## Mean nearest-neighbour distance and band gap for a set of crystals that contain sulfur

For 13 crystals that contain sulfur, the mean nearest-neighbour distance and band gap were calculated with VASP at the PBE level and are given in the table.

| crystal | structure | mean nearest-neighbour distance (Å) | band gap (eV) |
|---|---|---|---|
| Zn3S4 | Fd-3m | 2.3746 | 0.0 |
| Zn6Se5S | C2/m | 2.6127 | 0.0 |
| Ni2SeS | R-3m | 2.3828 | 0.0 |
| Mn2BeSeS2 | P3m1 | 2.2889 | 0.0 |
| Zn2Hg2TeSeS2 | Pm | 2.4693 | 0.0 |
| MoTe2S9 | Cmmm | 2.3502 | 0.0 |
| Ag2SiPbS4 | C2/m | 2.5050 | 0.3 |
| HgSbS2Cl | Pnma | 2.5478 | 1.0 |
| Rb4Si2GeCS2 | Cm | 2.5608 | 1.1 |
| Al2CuAgSe2S2 | P1 | 2.3538 | 1.2 |
| ZnS | P6_422 | 2.3965 | 1.4 |
| Mg2Cd3S5 | R3m | 2.5043 | 1.6 |
| CsLiSO4 | P6_3 | 1.8022 | 5.4 |

Comparing the mean nearest-neighbour distance with the band gap for these crystals gives no clear relation. Of all crystals in the table, Zn6Se5S has the largest mean nearest-neighbour distance, at 2.6127 Å. CsLiSO4 has the smallest, at 1.8022 Å.